Calculated band gaps for crystals that contain bromine

For 11 crystals that contain bromine, the table reports the band gaps. These are calculated values: FLEUR was used with LDA (VWN) throughout. The crystal structures had been relaxed with PBE before these calculations were made. The mean atomic mass depends only on the formula and is listed for reference, not as a calculated result.

\begin{tabular}{lrr}
\hline
crystal & mean atomic mass (u) & band gap (eV) \\
\hline
CsGeI2Br (Pmmm) & 107.85 & 1.6 \\
KHgBr3 (R3c) & 95.88 & 0.3 \\
AgBr (rock salt) & 93.89 & 0.4 \\
KAgIBr (R3m) & 88.44 & 1.8 \\
Ag2BrCl (P4/mmm) & 82.77 & 0.3 \\
KAgBr3 (R3c) & 77.34 & 0.0 \\
SrMgBr4 (R-3m) & 71.92 & 2.3 \\
SrCaBr2Cl2 (R3m) & 59.73 & 4.1 \\
NaBr (rock salt) & 51.45 & 3.7 \\
Na4LiBr5 (I4/mmm) & 49.84 & 3.7 \\
K3BrCl2 (P-3m1) & 44.68 & 4.1 \\
\hline
\end{tabular}

Looking at the mean atomic mass and the band gap side by side, one tends to fall as the other rises. Compare CsGeI2Br with KAgBr3. Although CsGeI2Br has the higher mean atomic mass (107.85 u, against 77.34 u for KAgBr3), its band gap of 1.6 eV is larger than the 0.0 eV of KAgBr3.

It is common for LDA (VWN) to give band gaps that are smaller than those found in measurements.